Computed volume per atom and density for a set of crystals of space group Pmmm

Here the calculated volume per atom and density are shown for 10 crystals of space group Pmmm. The values come from MACE-MPA-0 calculations carried out in MACE 0.3.16. No calculation is involved in the mean atomic mass, which is obtained from the formula.

| crystal | mean atomic mass (u) | volume per atom (Å³) | density (g/cm³) |
|---|---|---|---|
| ZrHf3S8 | 74 | 20.081 | 6.1 |
| CaPdSO | 49 | 17.505 | 4.6 |
| HfTi3Si4 | 54 | 15.232 | 5.9 |
| Ti3WSi4 | 55 | 14.565 | 6.3 |
| BaSrHfSnO6 | 62 | 14.365 | 7.1 |
| TiCoRuMo | 76 | 14.008 | 9.0 |
| TiCoPtRu | 101 | 13.849 | 12.1 |
| Zr2TiNbO8 | 38 | 12.440 | 5.0 |
| NbIr2WO8 | 66 | 11.728 | 9.3 |
| Ta8C3N5 | 97 | 11.071 | 14.6 |

As a general tendency, the volume per atom and the density move in opposite directions: crystals whose volume per atom is larger usually have a lower density. Zr2TiNbO8 and Ti3WSi4 are one counterexample. The volume per atom of Ti3WSi4 (14.565 Å³) is larger than that of Zr2TiNbO8 (12.440 Å³), but the density of Ti3WSi4 (6.3 g/cm³) is higher than that of Zr2TiNbO8 (5.0 g/cm³). Comparing Ti3WSi4 with Zr2TiNbO8, the volume per atom alone would suggest a lower density for Ti3WSi4. Its atoms, however, are heavier on average, at 55 u compared with 38 u. As density equals mean atomic mass over volume per atom, this makes Ti3WSi4 the denser crystal. The volume per atom ranges from 11.071 Å³ for Ta8C3N5 to 20.081 Å³ for ZrHf3S8. Taken together, the 3 crystals in the table that contain hafnium have a mean volume per atom of 16.559 Å³. For the other crystals, the mean is 13.595 Å³.